This section records the minimum direct gap and effective hole mass calculated for 18 crystals that contain yttrium. All values came from LAK calculations carried out in VASP 6.6.1. The crystal structures had been relaxed with r2SCAN before these calculations were made.

```
crystal    structure  minimum direct gap (eV)  hole mass (mₑ)
YScTaNbO8         P2                    4.499           2.070
LaYAl2O6          R3                    4.907           1.986
Y2TaNbO8          P2                    4.375           1.847
LaYSc2O6       P-3m1                    3.769           1.689
Y2Al3B3N8         Pm                    2.019           1.518
YScAl2O6      P2_1/c                    4.052           1.292
LuYAl2O6      P2_1/c                    3.727           1.286
LaLuY2O6          Pm                    4.652           1.224
YVNi2Sn2         R3m                    0.867           1.075
K2YAuCl6       Fm-3m                    3.230           0.942
YNbNi2Sn2        R3m                    1.024           0.792
YScIn2N4          Pm                    1.882           0.670
KYS2            R-3m                    3.660           0.640
CsYSe2          R-3m                    3.032           0.529
YSc4InN6        C2/m                    2.034           0.507
YSc4InN6          Cm                    1.184           0.434
YScN2         P4/nmm                    0.658           0.385
Y3Sc4N7           Cm                    1.280           0.382
```

The table showed a tendency for the minimum direct gap to be larger in crystals where the effective hole mass was larger. This tendency did not hold for YVNi2Sn2 and YSc4InN6 (C2/m). Although YVNi2Sn2 had the larger effective hole mass (1.075 mₑ against 0.507 mₑ), its minimum direct gap of 0.867 eV was smaller than the 2.034 eV of YSc4InN6 (C2/m). No crystal in the table exceeded LaYAl2O6 in minimum direct gap (4.907 eV), and none fell below YScN2 (0.658 eV).